Results of a calculation of ionisation energy, electron affinity and band gap for films that contain phosphorus

In a series of GPAW calculations with PBE, the ionisation energy, electron affinity and band gap were determined for 14 films that contain phosphorus, and the table summarizes the outcome. As a preliminary step, the crystal structures had been relaxed with PBEsol, and these structures were then used unchanged.

| crystal | crystal structure | film | ionisation energy (eV) | electron affinity (eV) | band gap (eV) |
|---|---|---|---|---|---|
| RbTiPBr2(11-20) | P-6m2 | 8.4 Å | 4.2 | 4.0 | 0.15 |
| Li4PC2N3(110) | Amm2 | 6.0 Å | 4.7 | 1.8 | 2.97 |
| In2SbP(11-20) | R3m | 6.5 Å | 4.7 | 4.4 | 0.33 |
| Ga3Sb2P(10-10) | – | 11 Å, P at the surface | 4.9 | 4.5 | 0.42 |
| GaIn2AsP2(010) | Imm2 | 18.4 Å | 5.0 | 4.1 | 0.85 |
| Ga5As3P2(100) | Imm2 | 7.9 Å | 5.0 | 3.9 | 1.13 |
| AgP2(001) | P2_1/c | 14.2 Å | 5.2 | 4.9 | 0.24 |
| Hg2P3Cl(001) | C2/c | 3.7 Å | 5.2 | 3.2 | 2.00 |
| GaP(10-10) | wurtzite | 10.0 Å | 5.2 | 3.8 | 1.45 |
| Cd2PI(11-20) | P3m1 | 6.5 Å | 5.3 | 3.8 | 1.55 |
| Al2SbP(11-20) | R3m | 4.1 Å | 5.4 | 3.5 | 1.87 |
| Zn2PI(11-20) | R3m | 6.0 Å | 5.6 | 3.5 | 2.06 |
| AlInP2(11-20) | P3m1 | 4.0 Å | 5.6 | 3.5 | 2.09 |
| ZnGaPS(11-20) | R3m | 3.8 Å | 5.8 | 3.3 | 2.55 |

Crystals with a larger electron affinity tend to have a smaller band gap, although the trend is not strict. Not all crystals follow the trend, as Ga3Sb2P(10-10) and RbTiPBr2(11-20) show. The electron affinity is larger for Ga3Sb2P(10-10) (4.5 eV versus 4.0 eV), but the band gap of Ga3Sb2P(10-10), 0.42 eV, is larger than that of RbTiPBr2(11-20), 0.15 eV. The band gap of Li4PC2N3(110), 2.97 eV, is the largest in the set, whereas that of RbTiPBr2(11-20), 0.15 eV, is the smallest.